Crystals of space group I4_1/amd that contain oxygen: band gap and volume per atom

Please find below the band gap and volume per atom of 9 crystals of space group I4_1/amd that contain oxygen, which I calculated with r2SCAN in VASP 6.6.1.

```
crystal  band gap (eV)  volume per atom (Å³)
GeO2              3.06                  10.5
VO2               0.00                  10.8
ZnCu2O4           0.58                  10.9
LiLuO2            4.73                  11.9
PaYO4             3.23                  12.9
CaCu2O2           1.72                  13.1
SrCu2O2           2.14                  14.7
YSbO4             3.09                  14.7
BaCu2O2           1.65                  16.5
```

The volume per atom ranges from 10.5 Å³ for GeO2 to 16.5 Å³ for BaCu2O2. Across these crystals, the band gap and the volume per atom vary without any clear relation to each other. In the series CaCu2O2 13.1 Å³, SrCu2O2 14.7 Å³, BaCu2O2 16.5 Å³, where only one element changes down a group of the periodic table, the volume per atom rises at each step. GeO2 and YSbO4 have nearly the same band gap (3.06 eV and 3.09 eV) but clearly different values of volume per atom (10.5 Å³ and 14.7 Å³).